Formation energy and density calculated for crystals that contain indium

All values of formation energy and density in this table come from r2SCAN+SOC calculations performed with the unnamed code on 7 crystals that contain indium.

```
crystal     structure  formation energy (eV/atom)  density (g/cm³)
InRu2Pb3         Fmmm                       0.319             11.2
Nb3In          P4/mmm                      −0.089              8.7
InAs        rock salt                      −0.159              6.9
Al2InBiAs2       P3m1                      −0.278              5.3
In2CuBiSe2      I-4m2                      −0.318              6.3
In2TeS2            Cc                      −0.622              4.6
LiIn2BiSe2      I-4m2                      −0.657              5.5
```

Crystals with a higher density tend to have a higher formation energy as well. This does not hold for In2CuBiSe2 compared with Al2InBiAs2. With a higher density, 6.3 g/cm³ versus 5.3 g/cm³, In2CuBiSe2 nonetheless has a lower formation energy, −0.318 eV/atom versus −0.278 eV/atom.